Below are degrees of spin polarisation near the Fermi level for 6 crystals of four elements, as obtained from calculations with LDA in GPAW. The crystal structures were relaxed with rVV10 beforehand. Mean atomic mass is given for reference and is fixed by the formula of each crystal. These calculations do not show whether all of these crystals can be made. Some of them exist only on paper.

<table>
<tr><th>crystal</th><th>mean atomic mass (u)</th><th>degree of spin polarisation (%)</th></tr>
<tr><td>TaMnTe2Se2 (P-6m2)</td><td>108.17</td><td>15.6</td></tr>
<tr><td>Fe2P2Se3S3 (Cm)</td><td>50.67</td><td>50.8</td></tr>
<tr><td>Mn2SbPSe6 (R3)</td><td>73.64</td><td>80.0</td></tr>
<tr><td>TiVP2Te6 (C2)</td><td>92.64</td><td>33.7</td></tr>
<tr><td>Cd2FeBr5Cl (P3m1)</td><td>79.52</td><td>100.0</td></tr>
<tr><td>TaFeTe2Se2 (P-6m2)</td><td>108.32</td><td>8.8</td></tr>
</table>

Cd2FeBr5Cl has the highest degree of spin polarisation near the Fermi level, at 100.0 %. TaFeTe2Se2 has the lowest, at 8.8 %. Crystals with a higher degree of spin polarisation near the Fermi level tend to have a lower mean atomic mass. Cd2FeBr5Cl and Fe2P2Se3S3 do not follow this tendency. Cd2FeBr5Cl has the higher degree of spin polarisation near the Fermi level (100.0 % against 50.8 %), but its mean atomic mass is higher (79.52 u against 50.67 u). Mean degree of spin polarisation near the Fermi level: 19.4 % for the 3 crystals that contain tellurium, 76.9 % for the remaining ones.